## Computed mean nearest-neighbour distance, density of states near the Fermi level and surface energy of films that contain tungsten

For 7 films that contain tungsten, we calculated the mean nearest-neighbour distance, density of states near the Fermi level and surface energy with r2SCAN, using the unnamed plane-wave code. The results are collected in the table.

```
crystal,crystal structure,film,mean nearest-neighbour distance (Å),DOS within 0.2 eV of the Fermi level (states/eV per atom),surface energy (J/m²)
WO2(100),rutile,10.0 Å,1.9225,0.305,1.80
TaW(010),Cmmm,9.3 Å,2.7336,0.739,2.90
NbWO4(100),Cmmm,7.0 Å,1.9386,0.698,1.52
Ta3WMo2(101),P4/mmm,12.1 Å,2.7116,0.854,3.39
W2B(101),I4/mcm,9.0 Å,2.3178,0.514,3.51
Pt3W(100),I4/mmm,7.8 Å,2.6293,0.541,2.42
WGe(001),P2_13,7.5 Å,2.5239,0.468,1.80
```

The largest mean nearest-neighbour distance in the table belongs to TaW(010) and the smallest mean nearest-neighbour distance to WO2(100). On the whole, the density of states near the Fermi level rises with the mean nearest-neighbour distance: where the mean nearest-neighbour distance is larger, the density of states near the Fermi level is mostly higher too. Not every pair fits. Take WGe(001) (mean nearest-neighbour distance 2.5239 Å, density of states near the Fermi level 0.468 states/eV per atom) and NbWO4(100) (mean nearest-neighbour distance 1.9386 Å, density of states near the Fermi level 0.698 states/eV per atom): WGe(001) has the larger mean nearest-neighbour distance, yet its density of states near the Fermi level is lower. Compare WO2(100) and NbWO4(100). Their mean nearest-neighbour distance is almost equal, at 1.9225 Å and 1.9386 Å, while the density of states near the Fermi level is 0.305 states/eV per atom for WO2(100) and 0.698 states/eV per atom for NbWO4(100).